**Calculated maximum shift of a host atom and outward shift of the neighbours for point defects in crystals that contain silicon**

Each of the 13 point defects in crystals that contain silicon in the table was calculated with GFN1-xTB in tblite, and the table gives the resulting maximum shift of a host atom and outward shift of the neighbours.

\begin{tabular}{lrrrr}
\hline
crystal & crystal structure & defect & max. shift of a host atom (Å) & mean outward shift of neighbours (Å) \\
\hline
Si3Ge3Sn2 & Pm & Sn vacancy (site 1 of 2), cell of 31 atoms & 0.95 & -0.627 \\
Si2GeSn & Pmm2 & Si vacancy (next to 2 Si and 2 Sn), +2\% biaxial strain in the (001) plane, cell of 31 atoms & 0.78 & -0.601 \\
Si3Ge2SnC2 & P3m1 & Ge vacancy (site 1 of 2), cell of 31 atoms & 0.64 & -0.560 \\
Si3Sn & R3 & Sn vacancy (site 3 of 3), cell of 23 atoms & 1.29 & -0.542 \\
SiGe7Sn4 & P3m1 & Sn vacancy (site 2 of 4), cell of 35 atoms & 0.51 & -0.468 \\
Si14GeSn & P-4m2 & Si vacancy (site 1 of 4), cell of 63 atoms & 1.24 & -0.430 \\
Si3GeSnC3 & P3m1 & Ge vacancy, −1.5\% biaxial strain in the (0001) plane, cell of 31 atoms & 0.44 & -0.403 \\
Si4Ge3C & P-43m & Ge vacancy, cell of 31 atoms & 0.35 & -0.289 \\
Si3Ge5 & P3m1 & Si vacancy (site 3 of 3), cell of 31 atoms & 0.12 & -0.084 \\
Si3Ge5Sn2 & Imm2 & Ge-on-Si antisite (site 1 of 2), cell of 30 atoms & 0.03 & 0.029 \\
Si2Ge3Sn & Imm2 & Sn-on-Ge antisite (next to 2 Si and 2 Sn), cell of 30 atoms & 0.21 & 0.164 \\
Si7Sn & P-4m2 & Sn-on-Si antisite (site 1 of 4), cell of 32 atoms & 0.28 & 0.200 \\
TaSi5C6 & P3m1 & Si vacancy (site 2 of 5), cell of 47 atoms & 0.59 & 0.370 \\
\hline
\end{tabular}

- In outward shift of the neighbours, the table spans from the Sn vacancy in Si3Ge3Sn2, at -0.627 Å, up to the Si vacancy in TaSi5C6, at 0.370 Å.
- In most pairs of crystals, the one with the larger outward shift of the neighbours has the smaller maximum shift of a host atom.
- The tendency does not hold for the Si vacancy in TaSi5C6 and the Si vacancy in Si3Ge5. Although the outward shift of the neighbours of the Si vacancy in TaSi5C6 is larger (0.370 Å compared with -0.084 Å), its maximum shift of a host atom of 0.59 Å is larger than the 0.12 Å of the Si vacancy in Si3Ge5.
- Of the crystals in the table, 10 contain germanium. Their mean outward shift of the neighbours is -0.327 Å, against 0.009 Å for the others.